MACE calculations with MACE-MPA-0 provided the density and volume per atom of the 11 crystals that contain niobium in the table.

\begin{tabular}{lrr}
\hline
crystal & density (g/cm³) & volume per atom (Å³) \\
\hline
ScNb3 (P2/m) & 7.063 & 19.025 \\
TaNbAs3P (Cm) & 8.303 & 17.652 \\
HfNb3Si4 (Pmmn) & 7.273 & 16.255 \\
KLiTaNbO6 (C2) & 4.728 & 14.606 \\
Na2NbSbO6 (R3) & 4.371 & 13.547 \\
YNbN2 (P6\_3/mmc) & 7.117 & 12.240 \\
ZrNbO4 (Pmc2\_1) & 5.886 & 11.666 \\
Ta2NbWC4 (P-6m2) & 12.707 & 11.217 \\
NbN (I4\_1md) & 8.068 & 11.003 \\
TaNbN2 (Imm2) & 11.480 & 10.916 \\
Li7NbO6 (R3) & 2.939 & 9.585 \\
\hline
\end{tabular}

Among the crystals listed, the volume per atom gives no clear indication of the density. Density is obtained as the mean atomic mass divided by the volume per atom. For masses in u and volumes in Å³, the quotient is converted to g/cm³ by a factor of 1.6605.

Although their volume per atom is almost equal, 11.217 Å³ for Ta2NbWC4 and 11.003 Å³ for NbN, the two differ clearly in density: 12.707 g/cm³ against 8.068 g/cm³. The mean volume per atom is 11.386 Å³ for the 3 crystals that contain nitrogen and 14.194 Å³ for the rest. The largest and smallest values of the volume per atom are those of ScNb3 (19.025 Å³) and Li7NbO6 (9.585 Å³).